The table lists bulk modulus and minimum optical phonon frequency for 18 crystals of three elements, calculated with MACE-MPA-0 in MACE.

| crystal | structure | bulk modulus (GPa) | min. optical phonon at Γ (cm⁻¹) |
|---|---|---|---|
| Ti2TaN3 | Cm | 316 | 180.69 |
| Al5CoNi4 | P4/m | 174 | 125.90 |
| TiCO4 | I4_1/amd | 187 | 124.05 |
| MnRuP2 | Pmc2_1 | 206 | 117.71 |
| Fe4CoNi | Amm2 | 195 | 104.35 |
| TaW2N3 | Amm2 | 464 | 103.75 |
| TiNbGe4 | F222 | 156 | 102.21 |
| TaWMo2 | Cmm2 | 321 | 98.13 |
| Fe2Ni3Pt3 | Cmmm | 216 | 88.46 |
| MgMn3F8 | Immm | 84 | 84.19 |
| HfNbO4 | I-4m2 | 139 | 77.09 |
| HfMn4Al8 | I4/mmm | 112 | 66.10 |
| HfW3Se8 | P1 | 75 | 58.15 |
| CuAuSn2 | Imm2 | 71 | 34.58 |
| MgHg3S4 | Pm | 49 | 23.11 |
| Cd4As2Se | P-6m2 | 39 | -34.61 |
| Al7NiCu4 | Pmmm | 102 | -78.82 |
| Mg2NbO4 | Imma | 148 | -142.80 |

The bulk modulus and the minimum optical phonon frequency tend to rise together: a higher bulk modulus usually comes with a higher minimum optical phonon frequency. The tendency does not hold for TaWMo2 and Al5CoNi4. The bulk modulus of TaWMo2 is higher, at 321 GPa against 174 GPa, but its minimum optical phonon frequency is lower: 98.13 cm⁻¹ against 125.90 cm⁻¹. For the 3 crystals that contain tantalum, the mean bulk modulus is 367 GPa. For all other crystals it is 130 GPa. No crystal here exceeds the bulk modulus of TaW2N3, which is 464 GPa, and none falls below that of Cd4As2Se, which is 39 GPa. One point on the frequencies listed: a negative number marks an imaginary frequency, and that means the crystal is not stable in the structure shown.